The following table contains the band gaps of 7 crystals that contain yttrium. None of the values are measured. They were obtained from calculations with r2SCAN in VASP. All structures had first been relaxed using PBEsol, and these calculations start from the relaxed geometries. The column for mean atomic mass comes from the chemical formula alone and not from the calculations.

| crystal | structure | mean atomic mass (u) | band gap (eV) |
|---|---|---|---|
| YFeNi4 | P-6m2 | 63 | 0.00 |
| YGa2In3N6 | Amm2 | 55 | 0.64 |
| YCu | Pnma | 76 | 0.00 |
| YSc3In2N6 | Pmmm | 45 | 1.06 |
| YCo2 | cubic Laves | 69 | 0.00 |
| YScInN3 | Imm2 | 48 | 1.62 |
| YGa3O6 | R3 | 39 | 3.61 |

Crystals with a larger band gap tend to have a lower mean atomic mass, although the relation is not strict. The comparison of YScInN3 with YSc3In2N6 runs against this pattern. Although YScInN3 has a larger band gap (1.62 eV versus 1.06 eV), its mean atomic mass of 48 u is higher than that of YSc3In2N6 (45 u).